Band gaps of crystals that contain oxygen

I calculated band gaps for 16 crystals that contain oxygen with r2SCAN, using VASP. The results are collected in the table below. The crystal structures were relaxed beforehand with PBEsol. Unlike the other values, the mean atomic mass follows from the formula alone.

| crystal | structure | mean atomic mass (u) | band gap (eV) |
|---|---|---|---|
| TiSi3O8 | R3m | 21.68 | 4.73 |
| NbCrS2O10 | P4 | 26.36 | 0.00 |
| Li5TaO5 | C2/m | 26.88 | 4.29 |
| V2CO | R-3m | 32.47 | 0.00 |
| Sc2ZnSnO6 | P-6m2 | 37.00 | 0.63 |
| SrFeCO2 | P4/mmm | 37.49 | 0.00 |
| ZrTiGe2O6 | R3m | 38.03 | 2.65 |
| ScZr2CuO6 | I-42m | 38.69 | 1.08 |
| SrFeSiO2 | P4/mmm | 40.71 | 0.00 |
| WSeO6 | P4mm | 44.85 | 0.31 |
| SrZrO3 | cubic perovskite | 45.37 | 3.91 |
| HfTiO4 | P-4m2 | 48.39 | 2.78 |
| HfNb2O6 | P4_2/mnm | 51.14 | 0.27 |
| NbSn2SbO6 | Amm2 | 54.81 | 1.38 |
| ZrTi2Pb3O9 | Pm | 63.50 | 2.38 |
| BaSrAg4O4 | I-4m2 | 72.04 | 1.99 |

The 4 crystals that contain titanium have a mean band gap of 3.13 eV. The others have a mean of 1.16 eV. I see no clear relation between the band gap and the mean atomic mass in this table.